In this section I turn to 7 crystals of space group P3m1. Their mean nearest-neighbour distance and density, as listed below, come from calculations with revPBE that I carried out in the unnamed code. I have included the mean atomic mass for reference. It is taken from the formula, not computed.

```
crystal  mean nearest-neighbour distance (Å)  density (g/cm³)  mean atomic mass (u)
GaAlN2                                 1.932              4.6                  31.2
GaAlP2                                 2.396              3.1                  39.7
ZnGeN2                                 1.903              5.7                  41.5
NbAlMo                                 2.750              7.2                  71.9
NbCrMo                                 2.694              8.7                  80.3
NbRuMo                                 2.726             10.0                  96.6
NbWMo                                  2.781             12.3                 124.2
```

No crystal in the table exceeds NbWMo in mean nearest-neighbour distance (2.781 Å), and none falls below ZnGeN2 (1.903 Å). By and large, mean atomic mass and mean nearest-neighbour distance move in the same direction in this table. A counterexample: ZnGeN2 (mean atomic mass 41.5 u, mean nearest-neighbour distance 1.903 Å) and GaAlN2 (mean atomic mass 31.2 u, mean nearest-neighbour distance 1.932 Å). The mean atomic mass of ZnGeN2 is higher, yet its mean nearest-neighbour distance is smaller.